We start from 7 crystals that contain oxygen. For each of them the table gives the Debye temperature, net spin moment per atom and formation energy, calculated at the PBEsol level with VASP 6.6.1.

```
crystal             elastic Debye temperature (K)  net moment per atom (μB)  formation energy (eV/atom)
HfVSn2O8 (Immm)                             534.5                       0.1                     -2.3554
Sr2LuFeO6 (Fm-3m)                           477.0                       0.3                     -2.5763
Sr2MnO3 (Immm)                              473.9                       0.5                     -2.4515
FeO (rock salt)                             438.6                       2.0                     -0.9016
SrNi2O6 (P-31m)                             420.3                       0.2                     -1.1004
CdFe2O4 (I4_1/amd)                          369.8                       0.0                     -1.1751
Cd3CoO4 (Pm-3m)                             345.2                       0.4                     -0.8166
```

Of the crystals in the table, HfVSn2O8 has the highest Debye temperature, 534.5 K, and Cd3CoO4 has the lowest, 345.2 K. In most cases, the crystal with the higher Debye temperature has the lower formation energy. A counterexample is found in FeO and CdFe2O4: 438.6 K against 369.8 K in Debye temperature, so FeO has the higher Debye temperature, but -0.9016 eV/atom against -1.1751 eV/atom in formation energy, so its formation energy is higher.